Degree of spin polarisation near the Fermi level, Fermi velocity and maximum atomic spin moment across crystals of three elements

Here 9 crystals of three elements appear with their degree of spin polarisation near the Fermi level, Fermi velocity and maximum atomic spin moment, each computed with PBEsol using SIESTA. The structures come from a prior relaxation with r2SCAN.

| crystal | structure | degree of spin polarisation (%) | mean Fermi velocity (×10⁵ m/s) | max. spin moment of an atom (μB) |
|---|---|---|---|---|
| MnCo2Sn | Heusler | 72.65 | 5.0 | 3.11 |
| Fe2PtSi | F-43m | 39.13 | 4.0 | 2.82 |
| MnCo2Pb | Heusler | 43.95 | 4.6 | 3.24 |
| Fe2PtPb | F-43m | 18.22 | 4.3 | 3.01 |
| MnInCo2 | Heusler | 6.36 | 1.9 | 2.99 |
| CoCu2Sn | P-6m2 | 68.38 | 2.0 | 1.63 |
| Fe2PtSn | F-43m | 29.48 | 4.7 | 2.96 |
| GaFe2Pt | F-43m | 20.32 | 4.2 | 2.85 |
| NaNiO2 | C2/m | 91.27 | 1.4 | 0.71 |

NaNiO2 shows the lowest Fermi velocity, 1.4 ×10⁵ m/s, and MnCo2Sn the highest, 5.0 ×10⁵ m/s. The table shows a tendency for the Fermi velocity to increase with the maximum atomic spin moment. Fe2PtPb and Fe2PtSn go against this tendency: Fe2PtPb has the larger maximum atomic spin moment (3.01 μB against 2.96 μB), yet its Fermi velocity is lower (4.3 ×10⁵ m/s against 4.7 ×10⁵ m/s).